**Calculated ionisation energy, minimum direct gap and mean nearest-neighbour distance for a set of films with (001) faces**

For 13 films with (001) faces, the ionisation energy, minimum direct gap and mean nearest-neighbour distance given below were computed with the unnamed plane-wave code at the r2SCAN+rVV10 level.

| crystal | crystal structure | film | ionisation energy (eV) | minimum direct gap (eV) | mean nearest-neighbour distance (Å) |
|---|---|---|---|---|---|
| ZrSiO4(001) | I4_1/a | 10.5 Å | 7.731 | 4.67 | 1.73 |
| ZnMoO4(001) | P2/c | 7.3 Å | 7.910 | 2.70 | 1.82 |
| MgO(001) | rock salt | 12.6 Å | 5.464 | 4.24 | 2.09 |
| BaMoO4(001) | I4_1/a | 6.3 Å | 6.955 | 4.41 | 1.92 |
| ZnGeO3(001) | Pnma | 10.0 Å | 7.332 | 2.16 | 1.90 |
| PbS(001) | rock salt | 12.1 Å | 4.636 | 1.69 | 2.71 |
| TaInO4(001) | P2/c | 10.3 Å | 7.051 | 3.33 | 1.93 |
| SrGeF6(001) | Fm-3m | 12.6 Å | 9.202 | 6.84 | 1.86 |
| MoPbO4(001) | I4_1/a | 9.0 Å | 7.089 | 2.92 | 1.90 |
| CdO(001) | rock salt | 14.1 Å | 5.001 | 1.65 | 2.34 |
| BeO(001) | P4_2/mnm | 12.1 Å | 7.299 | 6.13 | 1.59 |
| TiO2(001) | I4_1/amd | 21.5 Å | 6.467 | 2.11 | 1.93 |
| NaMgF3(001) | Pnma | 10.7 Å | 8.415 | 6.83 | 2.01 |

Crystals with a larger mean nearest-neighbour distance tend to have a lower ionisation energy. One departure from the trend concerns NaMgF3(001) and MoPbO4(001): the mean nearest-neighbour distance of NaMgF3(001) is larger (2.01 Å versus 1.90 Å), yet its ionisation energy (8.415 eV) is higher than that of MoPbO4(001) (7.089 eV). The mean nearest-neighbour distance ranges from 1.59 Å for BeO(001) to 2.71 Å for PbS(001).